**Lattice parameter a and density of crystals of space group I4_1/a from calculation**

I ran TM calculations in VASP for 6 crystals of space group I4_1/a, and the table gives the lattice parameter a and density that came out of them. The mean atomic mass is given by the formula and does not depend on the calculations.

| crystal | mean atomic mass (u) | a (Å) | density (g/cm³) |
|---|---|---|---|
| LaNbS4 | 60 | 6.400 | 4.05 |
| LuNbS4 | 66 | 6.202 | 5.03 |
| LaNbSe4 | 91 | 6.687 | 5.39 |
| LaNbO4 | 49 | 5.393 | 5.84 |
| ZrHfO4 | 56 | 5.072 | 8.28 |
| AuSn4 | 134 | 6.173 | 9.01 |

I find the largest lattice parameter a for LaNbSe4, 6.687 Å, and the smallest for ZrHfO4, 5.072 Å. On the whole, the lattice parameter a is smaller where the density is higher, though not in every case. The tendency does not hold for LaNbSe4 and LaNbS4. The density of LaNbSe4 is 5.39 g/cm³ and that of LaNbS4 is 4.05 g/cm³, but the lattice parameter a of LaNbSe4, 6.687 Å, is larger than the 6.400 Å of LaNbS4. The series LaNbO4 5.393 Å, LaNbS4 6.400 Å, LaNbSe4 6.687 Å differs in a single element, taken from successive rows of one group, and the lattice parameter a grows from each member to the next.